For 7 crystals with the rock-salt structure that contain sulfur, the lattice parameter a, band gap and density were calculated with LDA in the unnamed code and collected in the table below. The column of mean atomic masses was obtained from the formulas, not from the calculations.

| crystal | a (Å) | band gap (eV) | density (g/cm³) | mean atomic mass (u) |
|---|---|---|---|---|
| BaS | 6.27 | 1.9 | 4.56 | 84.70 |
| PbS | 5.84 | 0.1 | 7.96 | 119.63 |
| LaS | 5.79 | 0.0 | 5.84 | 85.48 |
| SnS | 5.69 | 1.0 | 5.44 | 75.38 |
| HgS | 5.40 | 0.0 | 9.82 | 116.33 |
| ZrS | 5.13 | 0.0 | 6.05 | 61.64 |
| MgS | 5.13 | 2.6 | 2.77 | 28.18 |

A higher density mostly went together with a smaller band gap. The tendency did not hold for PbS and LaS. With a higher density (7.96 g/cm³ against 5.84 g/cm³), PbS nevertheless had the larger band gap of the two (0.1 eV against 0.0 eV). HgS showed the highest density in the table (9.82 g/cm³), while the lowest density, 2.77 g/cm³, was found for MgS.